Listed are 15 crystals of three elements with their formation energy and density, each calculated with PET-MAD-S 1.6 in UPET 0.3.1.

| crystal | formation energy (eV/atom) | density (g/cm³) |
|---|---|---|
| ScH2F (P4/mmm) | −1.5295 | 1.79 |
| SrMg2Al (P4/mmm) | 0.0306 | 2.55 |
| Al7GaP8 (Pm) | −0.7040 | 2.56 |
| BeSiAs2 (R3m) | −0.2434 | 4.07 |
| Si4Ge7Sn (Cm) | 0.0526 | 4.48 |
| TaNb3S8 (Cmmm) | −1.0689 | 4.88 |
| Al3Ga5N8 (P3m1) | −1.0384 | 5.10 |
| Ga2B3N5 (Cm) | −0.8114 | 5.14 |
| CuAgBr2 (R3m) | −0.4518 | 5.31 |
| Ga5InAs6 (P3m1) | −0.4168 | 5.32 |
| In5Sb3P2 (Imm2) | −0.2563 | 5.38 |
| Ca3La3Pb2 (R-3m) | −0.4452 | 6.03 |
| Zr2CN (P-6m2) | −1.4073 | 6.88 |
| Rb3KBi8 (P-4m2) | −0.3645 | 7.39 |
| Ir7Si2Ge2 (P3m1) | −0.1494 | 15.47 |

In the table, the highest density belongs to Ir7Si2Ge2 (15.47 g/cm³) and the lowest density to ScH2F (1.79 g/cm³). No clear relation between density and formation energy emerges from the table.